I ran WC calculations in GPAW 26.7.0 on 15 crystals that contain oxygen, and the table below collects their densities of states near the Fermi level. The crystal structures were relaxed beforehand with PBE. I took the mean atomic mass from the formula, not from the calculations.

```
crystal             mean atomic mass (u)  DOS within 0.2 eV of the Fermi level (states/eV per atom)
TiVO4 (Imm2)                       27.13                                                      0.489
TiVO4 (I-4m2)                      27.13                                                      0.546
MgCuO2 (P-6m2)                     29.96                                                      0.462
Ca2NbFeO6 (Pmm2)                   32.49                                                      0.241
TiNbO4 (Cmmm)                      34.13                                                      0.585
CuO (P4_2/mmc)                     39.77                                                      0.561
LaTiO3 (P3m1)                      46.95                                                      0.500
VWO4 (I-4m2)                       49.80                                                      0.536
Ca2GaAuO4 (P4/mmm)                 51.36                                                      0.147
Ba2NbFeO6 (Pmm2)                   51.94                                                      0.244
BiVO4 (P-4m2)                      53.99                                                      0.328
Sr2NbBiO6 (P4/mmm)                 57.31                                                      0.133
SrRu2PbO6 (Imm2)                   59.30                                                      0.547
NbSeO (Cmmm)                       62.63                                                      0.555
ScNiAu2O4 (P-3m1)                  70.20                                                      0.307
```

I find the highest density of states near the Fermi level for TiNbO4 (0.585 states/eV per atom) and the lowest for Sr2NbBiO6 (0.133 states/eV per atom). Sorting by mean atomic mass does not bring the density of states near the Fermi level into any recognisable order. The crystals that contain titanium, 4 in number, average 0.530 states/eV per atom in density of states near the Fermi level, while the rest average 0.369 states/eV per atom.